### Computed lattice parameter a and density for crystals of space group Pmmn that contain silicon

For 6 crystals of space group Pmmn that contain silicon, the lattice parameter a and density were calculated in CP2K with PBE, and the table collects the results.

```
crystal	a (Å)	density (g/cm³)
Nb2SiC	3.1363	6.52
ZrTiSi4	3.6258	4.45
TiTaSiGe	3.6254	8.59
CoSi	2.7724	6.42
Pd4SiGe	4.3899	9.68
ZrTiNb2Si4	3.6744	5.59
```

No clear relation between density and lattice parameter a showed up in this table. For lattice parameter a, the extremes were Pd4SiGe at 4.3899 Å and CoSi at 2.7724 Å.